Calculated elastic constant C44 and Young's modulus for crystals of space group P-42m

For this table I ran UPET 0.3.1 with PET-OMAD-S on 12 crystals of space group P-42m and took their elastic constant C44 and Young's modulus from the output.

```
crystal     C44 (GPa)  Young's modulus (GPa)
In4AsPN2           37                   96.6
Li2HgI4             7                   11.9
Al6GaBAs8          52                  106.5
Al6GaBP8           60                  125.0
ZnAl2Te4           27                   51.7
ScAl2GaN4         100                  197.7
AlGaIn2As4         38                   74.2
B4AsPN2           199                  385.5
Li6WSiSe8           1                    7.8
Cd4TeSe2S          21                   40.4
YAl2GaN4           54                  130.2
Si14GePb           53                  108.8
```

There is a loose tendency for crystals with a higher Young's modulus to have a higher elastic constant C44 too. An exception I noticed is In4AsPN2: its Young's modulus of 96.6 GPa is above the 74.2 GPa of AlGaIn2As4, but its elastic constant C44, 37 GPa, is lower than the 38 GPa I get for AlGaIn2As4. Among the 4 crystals that contain nitrogen, the mean Young's modulus is 202.5 GPa, compared with 65.8 GPa for the remaining ones. I get the highest Young's modulus for B4AsPN2 (385.5 GPa) and the lowest Young's modulus for Li6WSiSe8 (7.8 GPa).